## Calculated surface energy, work function and density of states near the Fermi level of films that contain molybdenum

All entries in the table below, the surface energy, work function and density of states near the Fermi level of 10 films that contain molybdenum, are results of calculations with PBEsol performed in Quantum ESPRESSO 7.5.

```
crystal        crystal structure    film  surface energy (J/m²)  work function (eV)  DOS within 0.2 eV of the Fermi level (states/eV per atom)
MoN(10-10)              P6_3/mmc   9.8 Å                  2.262                4.87                                                       0.48
WMoGe2(10-10)              P-3m1   5.4 Å                  1.631                4.84                                                       0.61
MoP2(100)                   C2/m   7.4 Å                  1.752                4.72                                                       0.43
WMoB2(100)                 I-4m2   7.8 Å                  4.056                4.65                                                       0.65
MoSiC2(10-10)             P6_3mc  13.4 Å                  1.804                4.60                                                       0.40
NbW2Mo2(010)                Fmmm   4.5 Å                  3.068                4.55                                                       1.01
WMo2N3(11-20)              P-6m2   4.3 Å                  2.349                4.28                                                       0.65
W4Mo(0001)                  R-3m   9.1 Å                  3.896                4.25                                                       0.71
TaMoN(100)                P4/nmm   4.6 Å                  3.445                4.18                                                       0.71
TaMo4(0001)                 R-3m   4.6 Å                  3.163                3.89                                                       1.17
```

Crystals with a higher surface energy mostly show a higher density of states near the Fermi level too, even if a few do not follow this pattern. One exception is WMoB2(100): its surface energy of 4.056 J/m² is higher than that of NbW2Mo2(010) (3.068 J/m²), but its density of states near the Fermi level, 0.65 states/eV per atom, is lower than the 1.01 states/eV per atom of NbW2Mo2(010). Of the crystals in the table, WMoB2(100) has the highest surface energy, at 4.056 J/m², and WMoGe2(10-10) the lowest, at 1.631 J/m².